This table holds formation energy, density and lattice parameter a of 12 crystals of space group P3m1 that contain carbon. None of it is measured. I calculated everything with rev-vdW-DF2 in VASP. The mean atomic mass follows from the formula alone.

| crystal | formation energy (eV/atom) | mean atomic mass (u) | density (g/cm³) | a (Å) |
|---|---|---|---|---|
| TiSi5SnC5 | -0.0881 | 30.59 | 4.1 | 3.0965 |
| Ta4Ge3Sn2C3 | 0.4862 | 101.26 | 9.2 | 3.2524 |
| Ge3Sn3Pb5C5 | 0.9300 | 104.38 | 7.8 | 3.6144 |
| NbSi7Ge4C4 | 0.1558 | 39.25 | 4.4 | 3.0355 |
| Zr2Si4GeC5 | -0.0787 | 35.62 | 4.5 | 3.1661 |
| PtSiSnC | 0.1254 | 88.47 | 8.9 | 3.2918 |
| Si8GeC7 | -0.1261 | 23.84 | 3.3 | 3.0711 |
| SiPbCO | -0.4729 | 65.82 | 7.5 | 3.2054 |
| Mo3Ge2Sn3C4 | 0.5572 | 69.77 | 6.9 | 3.5286 |
| NbSiC2 | 0.0589 | 36.25 | 4.9 | 3.2232 |
| Zr3Ta3Ge2C4 | -0.0392 | 84.15 | 8.0 | 3.3996 |
| GePbSeC | 0.3602 | 92.70 | 7.7 | 3.2568 |

The lattice parameter a ranges from 3.0355 Å for NbSi7Ge4C4 to 3.6144 Å for Ge3Sn3Pb5C5. Crystals with a higher mean atomic mass mostly have a larger lattice parameter a too. Compare Ta4Ge3Sn2C3 and Mo3Ge2Sn3C4. The mean atomic mass of Ta4Ge3Sn2C3 is higher (101.26 u against 69.77 u), but its lattice parameter a, 3.2524 Å, is smaller than that of Mo3Ge2Sn3C4, 3.5286 Å. Crystals that contain silicon (7 of them) show a mean lattice parameter a of 3.1557 Å. The others show 3.4104 Å. Not all of these crystals are known to be makeable. Some are only hypothetical, and calculations like these do not settle the question.